Computed density of states near the Fermi level, maximum atomic spin moment and distance to the site's neighbours of point defects in crystals that contain cobalt

This table lists the density of states near the Fermi level, maximum atomic spin moment and distance to the site's neighbours of 7 point defects in crystals that contain cobalt, as calculated with PBEsol in VASP 6.6.1.

```
crystal,crystal structure,defect,DOS within 0.4 eV of the Fermi level (states/eV per atom),max. spin moment of an atom (μB),mean distance to neighbours (Å)
Ti2Al3Co,P4mm,16.7% Zn,0.7,0.294,2.835
CoCu2Ag,Pmm2,25% Li,0.8,1.511,2.571
Fe3Co2Ni,P4/mmm,16.7% Pt,0.9,2.905,2.693
CoNi,P4/mmm,25% Fe,1.1,2.524,2.455
Co,fcc,6.25% Ni,1.2,1.614,2.450
CoNiPt,P3m1,11.1% Pd,1.2,1.841,2.630
Ti3Co7Mo3,R3m,14.3% Fe,1.3,1.120,2.342
```

Crystals with a higher density of states near the Fermi level mostly have a smaller distance to the site's neighbours. Not every pair follows this. For CoNiPt with 11.1% Pd, the density of states near the Fermi level is higher than for CoNi with 25% Fe (1.2 states/eV per atom against 1.1 states/eV per atom), but the distance to the site's neighbours is larger (2.630 Å against 2.455 Å). Distance to the site's neighbours ranges from 2.342 Å for Ti3Co7Mo3 with 14.3% Fe to 2.835 Å for Ti2Al3Co with 16.7% Zn.